### Calculated density and formation energy of crystals that contain zinc

Below are calculated values of the density and formation energy for 11 crystals that contain zinc. The method is PBE, and the program is the unnamed code.

| crystal | density (g/cm³) | formation energy (eV/atom) |
|---|---|---|
| Sc2ZnO4 (spinel) | 4.3 | -2.902 |
| Ca3Zn2O5 (R-3m) | 4.5 | -2.241 |
| ZnSO4 (F-43m) | 2.2 | -1.332 |
| ZnGa2PbO6 (P-6m2) | 6.7 | -1.027 |
| ZnCuPb2O4 (P4/mmm) | 7.6 | -0.839 |
| Zn2SeS (P3m1) | 4.6 | -0.752 |
| ScZn2AuPd4 (R-3m) | 10.4 | -0.572 |
| ZnCd2Te3 (Imm2) | 5.5 | -0.457 |
| Zn3Cd3Te5S (Pmmm) | 6.6 | -0.229 |
| TaMnZn (Ama2) | 11.8 | -0.037 |
| ZnCd2Ag (Heusler) | 8.7 | 0.037 |

The formation energy is highest for ZnCd2Ag, with 0.037 eV/atom. It is lowest for Sc2ZnO4, with -2.902 eV/atom. The formation energy and the density tend to rise together. Where the formation energy is higher, the density is mostly higher too.

The tendency fails for ZnCd2Te3 and ZnCuPb2O4. Of the two, ZnCd2Te3 has the higher formation energy, with -0.457 eV/atom against -0.839 eV/atom. But the density of ZnCd2Te3 is lower: 5.5 g/cm³ against 7.6 g/cm³. Likewise, Zn2SeS has a higher formation energy than ZnGa2PbO6 (-0.752 eV/atom and -1.027 eV/atom). Its density does not follow. It is lower, with 4.6 g/cm³ for Zn2SeS and 6.7 g/cm³ for ZnGa2PbO6. If only the 5 crystals that contain oxygen are counted, the mean formation energy is -1.668 eV/atom. The other crystals give a mean of -0.335 eV/atom. With PBE, volumes tend to be slightly larger than measured, and densities slightly lower. Whether each crystal can be made is not settled by such calculations. Some of them exist only on paper.